## Crystals of space group R3m that contain arsenic and their transverse speed of sound, Poisson's ratio and estimated Vickers hardness

The table lists the transverse speed of sound, Poisson's ratio and estimated Vickers hardness of 13 crystals of space group R3m that contain arsenic. All values were calculated with MACE-MPA-0 in MACE.

```
crystal      transverse speed of sound (km/s)  Poisson's ratio  estimated Vickers hardness (GPa)
Ga8As4P3N                                 2.8           0.2863                              5.54
Al4SbAsP2                                 3.2           0.3120                              5.15
Al4SbAs2P                                 3.1           0.3086                              5.00
Ga4SbAsP2                                 2.6           0.2788                              4.97
Al3In2As3P2                               2.7           0.3176                              4.55
Al2SbAs                                   2.7           0.3011                              4.19
AlInAs2                                   2.3           0.3221                              3.80
In2AsP                                    2.2           0.3240                              3.64
Al3InSb3As                                2.3           0.2994                              3.58
GaInSbAs                                  2.0           0.2975                              3.36
AlIn3SbAs3                                2.1           0.3165                              3.30
In4SbAsP2                                 2.0           0.3295                              3.10
AlIn3Sb3As                                1.9           0.3160                              2.89
```

Crystals with a higher estimated Vickers hardness mostly have a higher transverse speed of sound as well. An exception is Ga4SbAsP2. Its estimated Vickers hardness of 4.97 GPa is higher than the 4.19 GPa of Al2SbAs. Its transverse speed of sound of 2.6 km/s is lower than the 2.7 km/s of Al2SbAs. We can split the table in two. The 8 crystals that contain indium average 2.2 km/s in transverse speed of sound. The others average 2.9 km/s.